For 15 crystals of space group P4/mmm, the transverse speed of sound, Young's modulus and elastic constant C12 were calculated with MACE-MPA-0 in MACE. The values are collected in the following table.

```
crystal    transverse speed of sound (km/s)  Young's modulus (GPa)  C12 (GPa)
Hf3NbO8                               3.247                    271        292
TaVC2                                 4.285                    482        271
CuPdIr4                               1.936                    158        248
CoRu2Mo                               3.513                    351        198
ZrTaPC                                3.284                    247        183
HfCrN2                                3.064                    255        177
NdTiSO2                               2.861                    125        152
Ti5Ni3                                2.518                    104        108
Nb2AgRu                               2.400                    148        104
Al5Ni                                 3.068                     91         87
ScGaN2                                4.500                    279         68
InNiCuAg                              1.748                     79         56
Ba2ZnHgO4                             1.918                     62         48
GaInTe2                               1.725                     50         37
CsNb2BiO7                             2.431                     91         17
```

Crystals with a higher transverse speed of sound tend to have a higher Young's modulus as well. One counterexample is Al5Ni, whose transverse speed of sound of 3.068 km/s is higher than that of CuPdIr4 (1.936 km/s). Its Young's modulus of 91 GPa is nevertheless lower than the 158 GPa found for CuPdIr4. With 4.500 km/s, the transverse speed of sound of ScGaN2 is the highest in the table. That of GaInTe2, 1.725 km/s, is the lowest.